I used Elk 10.4.9 with PBE to calculate the band gaps of 7 crystals that contain tin, and the table lists the results. I took the structures from an earlier relaxation with PBE+D3(BJ). Unlike the other columns, the mean atomic mass was not calculated but derived from the formula of each crystal.

```
crystal            mean atomic mass (u)  band gap (eV)
SnF4 (I4/mmm)                        39          3.194
SnS2 (CdI2 type)                     61          1.220
Sn2SeS3 (P3m1)                       69          0.608
Sn2Se3S (Pm)                         84          0.546
SnSe2 (CdI2 type)                    92          0.334
PtSn2 (I4/mmm)                      144          0.000
TiSnSe4 (P-3m1)                      80          0.000
```

The 4 crystals that contain selenium have a mean band gap of 0.372 eV, and the others one of 1.471 eV. A higher mean atomic mass usually goes with a smaller band gap in this table. Compared with TiSnSe4, SnSe2 has a higher mean atomic mass, 92 u against 80 u. Its band gap, however, is larger: 0.334 eV for SnSe2 and 0.000 eV for TiSnSe4.